Table of effective electron mass, effective hole mass and minimum direct gap for crystals that contain zinc

GPAW was used with GLLB-SC to calculate the effective electron mass, effective hole mass and minimum direct gap of 18 crystals that contain zinc. The table gives the results. The structures used here come from an earlier relaxation with r2SCAN.

| crystal | structure | electron mass (mₑ) | hole mass (mₑ) | minimum direct gap (eV) |
|---|---|---|---|---|
| Zn3HgTe4 | P3m1 | 0.065 | 0.190 | 0.8 |
| ZnHgS2 | P6_3mc | 0.114 | 0.313 | 1.2 |
| ZnCd3Te4 | P3m1 | 0.089 | 0.229 | 1.3 |
| ZnMoN2 | P6_3/mmc | 0.532 | 0.759 | 1.7 |
| ZnTe | P3m1 | 0.101 | 0.220 | 2.0 |
| MgZnCd2Te4 | Cm | 0.122 | 0.289 | 2.0 |
| Zn5HgS6 | P3m1 | 0.204 | 0.644 | 2.0 |
| ZnO | P4_2/mnm | 0.253 | 0.520 | 2.4 |
| TiZnN2 | P3m1 | 1.965 | 0.420 | 2.6 |
| ZnPbS2 | R3m | 0.348 | 0.749 | 2.6 |
| ZnCd2WN4 | Pc | 0.688 | 1.388 | 2.7 |
| Mg3Zn3Cd2Se8 | Cmm2 | 0.167 | 0.424 | 2.8 |
| MgZn3O4 | P3m1 | 0.296 | 0.763 | 3.0 |
| Mg2Zn2SeS3 | P3m1 | 0.229 | 0.475 | 3.2 |
| Na2Zn2O3 | P4_32_12 | 0.363 | 1.267 | 3.5 |
| Mg2ZnCdSeS3 | Cm | 0.235 | 0.618 | 3.8 |
| Mg3ZnSe4 | P-43m | 0.214 | 0.531 | 4.0 |
| Mg5ZnO6 | P31m | 0.422 | 1.396 | 6.1 |

Crystals with a larger effective electron mass mostly have a larger effective hole mass as well. Check TiZnN2 and Zn5HgS6 for yourself. TiZnN2 has the larger effective electron mass (1.965 mₑ, against 0.204 mₑ for Zn5HgS6), yet its effective hole mass (0.420 mₑ) is smaller than that of Zn5HgS6 (0.644 mₑ). The mean effective hole mass is 0.232 mₑ for the 4 crystals that contain tellurium. It is 0.733 mₑ for the remaining ones.